Arsenic-doped crystals: change in volume per atom and distance to the site's neighbours

The table lists the change in volume per atom and distance to the site's neighbours of 15 arsenic-doped crystals, which we calculate with r2SCAN in the unnamed plane-wave code.

```
crystal     crystal structure                      defect  change in volume (%)  mean distance to neighbours (Å)
HgTe              zinc blende  As-doped, cell of 32 atoms                 -1.71                            2.576
Zn3Ga2Se6                  R3  As-doped, cell of 33 atoms                 -0.38                            2.412
SiGe                 wurtzite  As-doped, cell of 36 atoms                 -0.06                            2.436
SiGe3                    P3m1  As-doped, cell of 48 atoms                  0.38                            2.500
GeSn                 wurtzite  As-doped, cell of 36 atoms                  0.48                            2.709
Cd3Se2S                    Cm  As-doped, cell of 36 atoms                  0.68                            2.629
TiFe4Si3               P4/mmm  As-doped, cell of 32 atoms                  0.88                            2.387
BaSi2                  P4_332  As-doped, cell of 24 atoms                  1.12                            2.601
ZnO                  wurtzite  As-doped, cell of 48 atoms                  1.61                            2.067
Cu2O                    Pn-3m  As-doped, cell of 24 atoms                  2.09                            2.125
Sc3InN2              P6_3/mmc  As-doped, cell of 36 atoms                  3.74                            2.511
Cu2ZnSnSe4                I-4  As-doped, cell of 32 atoms                  3.82                            2.646
SiO2                 P4_2/mnm  As-doped, cell of 24 atoms                  4.62                            1.923
Ba2ZrO4                I4/mmm  As-doped, cell of 35 atoms                  5.79                            2.583
Li2O             antifluorite  As-doped, cell of 48 atoms                  7.44                            2.315
```

We find no clear connection between the distance to the site's neighbours and the change in volume per atom of these crystals. Close agreement in distance to the site's neighbours, 2.576 Å for As-doped HgTe and 2.583 Å for As-doped Ba2ZrO4, comes with a clear difference in change in volume per atom, -1.71 % and 5.79 %. With 2.709 Å, As-doped GeSn tops the table in distance to the site's neighbours, and As-doped SiO2 comes last with 1.923 Å. The mean distance to the site's neighbours is 2.203 Å among the 5 crystals that contain oxygen and 2.541 Å among the others.